For 16 crystals that contain silver, we calculated formation energy, mean nearest-neighbour distance and density with PET-OMat-S in UPET 0.3.1. The results are in the table. The mean atomic mass is not a calculated result. It follows from the formula.

| crystal | structure | mean atomic mass (u) | formation energy (eV/atom) | mean nearest-neighbour distance (Å) | density (g/cm³) |
|---|---|---|---|---|---|
| CdAg2Au | P3m1 | 131 | -0.049 | 2.9267 | 11.666 |
| In6Ni2CuAg3Au3 | R3 | 119 | -0.066 | 2.7087 | 9.988 |
| NiAg3 | Pnnm | 96 | 0.167 | 2.7280 | 9.925 |
| CoCuAgSn | R3m | 87 | 0.163 | 2.6202 | 9.211 |
| CoCu2Ag | P-6m2 | 73 | 0.209 | 2.5580 | 9.205 |
| Cu3Ag3GeSn | Pmm2 | 88 | 0.080 | 2.7134 | 8.968 |
| Al2Cu3Ag3 | R-3m | 71 | -0.057 | 2.6060 | 7.989 |
| Co2AgPd2Si5 | P4mm | 58 | -0.159 | 2.5269 | 7.112 |
| InAgSe2 | P4/mmm | 95 | -0.283 | 2.8162 | 6.876 |
| Al2CuAg | P4/mmm | 56 | -0.056 | 2.7577 | 6.169 |
| TaCuAg2Te2S2 | Cmm2 | 97 | -0.427 | 2.4549 | 5.729 |
| AgSbS2 | R-3m | 73 | -0.145 | 2.7828 | 5.661 |
| ZrCuAgS3 | Cmcm | 60 | -0.804 | 2.4472 | 5.292 |
| InAgS2 | R3m | 72 | -0.366 | 2.5516 | 5.288 |
| InAgS2 | I-42d | 72 | -0.447 | 2.5244 | 4.720 |
| Rb3Ag2AuC6N6 | P-1 | 46 | -0.134 | 1.6271 | 2.751 |

Of all crystals here, CoCu2Ag has the highest formation energy (0.209 eV/atom) and ZrCuAgS3 the lowest formation energy (-0.804 eV/atom). The formation energy and the density mostly go together: a higher formation energy usually means a higher density. Rb3Ag2AuC6N6 and TaCuAg2Te2S2 break the trend. With -0.134 eV/atom, the formation energy of Rb3Ag2AuC6N6 is higher than the -0.427 eV/atom of TaCuAg2Te2S2. The density of Rb3Ag2AuC6N6 is lower, though: 2.751 g/cm³ against 5.729 g/cm³.